For 7 films with (110) faces that contain iodine, the table shows the electron affinity and minimum direct gap. These were obtained from r2SCAN calculations in VASP. The structures used here come from an earlier relaxation with PBE.

| crystal | crystal structure | film | electron affinity (eV) | minimum direct gap (eV) |
|---|---|---|---|---|
| KI(110) | CsCl type | 9.2 Å | 1.5 | 3.69 |
| K2IBr(110) | P4/mmm | 14.8 Å | 1.5 | 4.01 |
| CsI(110) | – | 10 Å, Cs at the surface | 1.2 | 3.97 |
| CsRb2I3(110) | – | 10 Å, Rb at the surface | 1.6 | 3.70 |
| CsTl2I3(110) | – | 10 Å, Tl at the surface | 3.7 | 2.49 |
| AgIO4(110) | I-42m | 14.7 Å | 6.4 | 0.77 |
| CsK2I3(110) | – | 10 Å, K at the surface | 1.9 | 3.56 |

- The electron affinity ranges from 1.2 eV for CsI(110) to 6.4 eV for AgIO4(110).
- Crystals with a larger electron affinity mostly have a smaller minimum direct gap. There are exceptions.
- The tendency fails for K2IBr(110) and CsI(110). Of the two, K2IBr(110) has the larger electron affinity, with 1.5 eV against 1.2 eV. But the minimum direct gap of K2IBr(110) is larger: 4.01 eV against 3.97 eV.
- If only the 3 crystals that contain potassium are counted, the mean electron affinity is 1.6 eV. The other crystals give a mean of 3.2 eV.